## Band gaps for a set of crystals that contain cadmium

Using GPAW 26.7.0 with PBEsol+D3(BJ), we calculated the band gaps of 10 crystals that contain cadmium. Here are the numbers. We took structures that had already been relaxed with r2SCAN+D3(BJ). The mean atomic mass is not a calculated result. It follows directly from the formula.

| crystal | mean atomic mass (u) | band gap (eV) |
|---|---|---|
| Cd3Bi2S2Cl8 (C2/m) | 73.5 | 2.59 |
| CdI2 (P6_3mc) | 122.1 | 2.15 |
| Al2CdSnO6 (P-3m1) | 38.1 | 0.00 |
| CdH2O2 (P-3m1) | 29.3 | 1.59 |
| ZnCd2SnO4 (Pm) | 59.1 | 0.00 |
| In2CdSnO6 (P-3m1) | 55.7 | 0.00 |
| CdCl2 (R-3m) | 61.1 | 3.37 |
| CdSn5O6 (P4mm) | 66.8 | 0.00 |
| Li2MgCdF6 (P4/mmm) | 26.5 | 2.10 |
| CdSn5O6 (Pm) | 66.8 | 0.00 |

On average, the band gap is 0.00 eV for the 5 crystals that contain tin and 2.36 eV for all others. The band gap and the mean atomic mass appear unrelated in this table, at least in any clear way.

One limit to keep in mind: calculations of this kind do not show whether a crystal can be made, and some of these exist only on paper.